Density of states near the Fermi level and distance to the site's neighbours for a set of point defects in crystals that contain silicon

This table collects calculated density of states near the Fermi level and distance to the site's neighbours for 8 point defects in crystals that contain silicon. The calculations were carried out in GPAW 26.7.0 with r2SCAN.

| crystal | crystal structure | defect | DOS within 0.4 eV of the Fermi level (states/eV per atom) | mean distance to neighbours (Å) |
|---|---|---|---|---|
| Ti5TaSi2C4 | P3m1 | 25% Ga | 0.3 | 2.9496 |
| Ti2WMoSi4 | Pmm2 | 25% Sb | 0.5 | 2.9380 |
| TaSi2 | P6_222 | As-doped, cell of 27 atoms | 0.3 | 2.8792 |
| Ti3TaSi4 | Pmmm | 16.7% Zr | 0.5 | 2.8777 |
| Hf3Si2 | P4/mbm | 16.7% Zr | 0.6 | 2.7865 |
| Ni4Si3Ge | R3 | 25% Fe | 0.4 | 2.5741 |
| CoSi2 | fluorite | Al-doped, cell of 24 atoms | 0.2 | 2.5036 |
| NbSiC2 | P3m1 | 16.7% N | 0.4 | 2.0366 |

Of the crystals in the table, Hf3Si2 with 16.7% Zr has the highest density of states near the Fermi level (0.6 states/eV per atom) and Al-doped CoSi2 has the lowest density of states near the Fermi level (0.2 states/eV per atom). For these crystals, the distance to the site's neighbours and the density of states near the Fermi level seem to vary independently of each other.